## Computed maximum atomic spin moment and maximum gap near the Fermi level in point defects in crystals that contain silicon

The table below lists the maximum atomic spin moment and maximum gap near the Fermi level of 7 point defects in crystals that contain silicon, all calculated with LDA in CP2K. The geometries were taken from an earlier relaxation with PBE.

```
crystal     crystal structure                             defect  max. spin moment of an atom (μB)  max. gap near the Fermi level (eV)
Cr2SiGeSe6                  –  In-doped, sheet, cell of 40 atoms                             3.350                                0.48
SiO2                       C2          N-doped, cell of 24 atoms                             0.868                                5.06
Si3N4                  P6_3/m          C-doped, cell of 28 atoms                             0.703                                2.52
MgSiN2                   P3m1          C-doped, cell of 36 atoms                             0.661                                0.46
Y2SiGeO7                   Cm          F-doped, cell of 33 atoms                             0.521                                2.78
Mg4SiGeO8                Ima2         Ag-doped, cell of 28 atoms                             0.399                                1.49
Mg2SiGeO6                  R3         In-doped, cell of 40 atoms                             0.100                                3.43
```

Knowing the maximum atomic spin moment of a crystal in this set says little about its maximum gap near the Fermi level. Among these crystals, In-doped Cr2SiGeSe6 has the largest maximum atomic spin moment, at 3.350 μB, while In-doped Mg2SiGeO6 has the smallest, at 0.100 μB. The 4 crystals that contain oxygen have a mean maximum atomic spin moment of 0.472 μB, compared with 1.571 μB for the rest.